**Crystals of space group P-62m that contain gallium: lattice parameter a, formation energy and shear modulus**

For 7 crystals of space group P-62m that contain gallium, the lattice parameter a, formation energy and shear modulus were calculated with PBEsol, using the unnamed plane-wave code, and are given in the following table.

```
crystal       a (Å)  formation energy (eV/atom)  shear modulus (GPa)
Sc5GaN6      6.3042                       −1.64                   70
Sc3Al3Ga2Pt  6.6462                       −0.88                   79
Sc3Al3Ga2Ir  6.6267                       −0.81                   75
Sc3Al3Ga2Ni  6.5925                       −0.71                   79
Sc3Al3Ga2Ru  6.6023                       −0.68                   68
GaFe6Ge2     6.7740                       −0.08                   41
Mg2Be9Ga     4.3495                        0.35                   61
```

The mean shear modulus is 75 GPa over the 4 crystals that contain aluminium and 57 GPa over the remaining ones. The formation energy and the shear modulus tend to move in opposite directions across the table. The tendency does not hold for Sc3Al3Ga2Ni and Sc5GaN6. With a formation energy of −0.71 eV/atom, Sc3Al3Ga2Ni exceeds Sc5GaN6 (−1.64 eV/atom), but the shear modulus of Sc3Al3Ga2Ni, 79 GPa, is higher than that of Sc5GaN6, 70 GPa.